I used MACE 0.3.16 with MACE-MPA-0 to calculate the elastic constant C11, mean nearest-neighbour distance and Debye temperature of 11 crystals with the Heusler structure that contain molybdenum, and the table lists the results.

| crystal | C11 (GPa) | mean nearest-neighbour distance (Å) | elastic Debye temperature (K) |
|---|---|---|---|
| ZrNbMo2 | 341 | 2.8541 | 219.3 |
| TaNbMo2 | 469 | 2.8014 | 335.4 |
| TiNbMo2 | 317 | 2.7811 | 276.3 |
| TiTaMo2 | 309 | 2.7787 | 269.5 |
| NbWMo2 | 571 | 2.7722 | 422.2 |
| Ta2CoMo | 369 | 2.7229 | 343.6 |
| AlRu2Mo | 315 | 2.6475 | 383.4 |
| AlOs2Mo | 438 | 2.6429 | 342.8 |
| MnMo2Si | 242 | 2.5918 | 321.2 |
| V2FeMo | 426 | 2.5818 | 474.6 |
| AlFe2Mo | 286 | 2.5379 | 485.0 |

A higher Debye temperature usually goes with a smaller mean nearest-neighbour distance in this table. The tendency does not hold for NbWMo2 and MnMo2Si. The Debye temperature is 422.2 K for NbWMo2 and 321.2 K for MnMo2Si, so it is higher for NbWMo2, whereas the mean nearest-neighbour distance of NbWMo2 (2.7722 Å) is larger than that of MnMo2Si (2.5918 Å). Among these crystals, the Debye temperature reaches its maximum of 485.0 K for AlFe2Mo and its minimum of 219.3 K for ZrNbMo2.